### Crystals that contain oxygen: effective electron mass and band gap

This entry collects 13 crystals that contain oxygen. For each one, the effective electron mass and band gap were calculated with r2SCAN, and the runs were done in GPAW.

\begin{tabular}{lrrr}
\hline
crystal & structure & electron mass (mₑ) & band gap (eV) \\
\hline
MgCdGePbO6 & R3 & 0.227 & 1.02 \\
SnO2 & C2/c & 0.299 & 1.81 \\
Na2Zn2O3 & P4\_32\_12 & 0.292 & 1.81 \\
KTi2BiO6 & Fm-3m & 0.306 & 1.95 \\
GaInO3 & P6\_3/mmc & 0.217 & 2.11 \\
BaSrZrPbO6 & F-43m & 0.378 & 3.05 \\
HfTiO4 & C2/m & 3.227 & 3.67 \\
BaZr2PbO6 & Amm2 & 0.651 & 4.01 \\
HfSiO4 & P-3m1 & 0.802 & 4.38 \\
ZrHfGe2O8 & I-4 & 1.041 & 4.70 \\
Y3ScZrHfO10 & Cm & 0.609 & 4.86 \\
ZrHfAl4O10 & Amm2 & 1.608 & 5.40 \\
Si3Ge2O10 & Imm2 & 0.670 & 5.49 \\
\hline
\end{tabular}

Of all entries, Si3Ge2O10 has the largest band gap (5.49 eV) and MgCdGePbO6 has the smallest band gap (1.02 eV). The effective electron mass mostly follows the band gap. Crystals whose band gap is larger generally show a larger effective electron mass. A case that breaks the pattern is Y3ScZrHfO10. Its band gap of 4.86 eV is larger than the 3.67 eV of HfTiO4, and yet its effective electron mass, at 0.609 mₑ, is smaller than the 3.227 mₑ of HfTiO4. A further case is GaInO3 compared with SnO2: GaInO3 has a larger band gap, 2.11 eV against 1.81 eV, but an effective electron mass that is smaller, 0.217 mₑ against 0.299 mₑ. For the 5 entries that contain hafnium, the band gap averages 4.60 eV. For all other entries the average is 2.66 eV.